This table records the elastic constant C11, elastic constant C44, transverse speed of sound and density of states near the Fermi level calculated for 11 crystals that contain nickel. GPAW 26.7.0 was used with LDA throughout.

| crystal | structure | C11 (GPa) | C44 (GPa) | transverse speed of sound (km/s) | DOS within 0.2 eV of the Fermi level (states/eV per atom) |
|---|---|---|---|---|---|
| NiGe | CsCl type | 194.84 | 15.69 | 1.37 | 0.470 |
| LaNi2 | cubic Laves | 170.29 | 41.72 | 1.99 | 0.587 |
| NiCu2Hg | P4/mmm | 226.26 | 79.40 | 2.21 | 0.293 |
| HfAlNi2 | Heusler | 253.28 | 50.64 | 2.22 | 0.694 |
| NiW3 | Cu3Au type | 358.17 | 167.19 | 2.27 | 0.746 |
| NiCu2Ag | P4/mmm | 230.05 | 93.86 | 2.38 | 0.492 |
| YNi2 | cubic Laves | 205.97 | 68.27 | 2.67 | 0.480 |
| ScNi2Sn | Heusler | 207.09 | 84.55 | 2.71 | 0.618 |
| MgNiAs | half-Heusler | 172.93 | 47.27 | 2.84 | 0.503 |
| Ni3Sn | Cu3Au type | 305.78 | 116.16 | 3.06 | 0.654 |
| TiAlNi2 | Heusler | 251.71 | 108.36 | 3.33 | 0.834 |

- In most cases, a higher elastic constant C44 went with a higher elastic constant C11.
- ScNi2Sn and HfAlNi2 went against this. With an elastic constant C44 of 84.55 GPa, ScNi2Sn exceeded HfAlNi2, at 50.64 GPa, yet the elastic constant C11 of ScNi2Sn was 207.09 GPa and thus lower than the 253.28 GPa of HfAlNi2.
- The calculated elastic constant C44 was highest for NiW3 (167.19 GPa) and lowest for NiGe (15.69 GPa).